We look at the Poisson's ratio and lattice parameter a of 6 crystals of the CsCl type that contain molybdenum. The numbers are calculated, not measured. The method is PET-OMAD-S, and the program is UPET 0.3.1.

```
crystal  Poisson's ratio  a (Å)
TiMo              0.4475  3.126
NbMo              0.3711  3.194
ReMo              0.3688  3.107
TaMo              0.3856  3.195
WMo               0.3291  3.141
VMo               0.3903  3.036
```

Of all crystals in the table, TiMo has the highest Poisson's ratio, at 0.4475. The lowest Poisson's ratio belongs to WMo, at 0.3291. The Poisson's ratio and the lattice parameter a show no clear relation in this table. The series VMo 0.3903, NbMo 0.3711, TaMo 0.3856 replaces one element by the next one down its group. The Poisson's ratio shows no steady trend along it.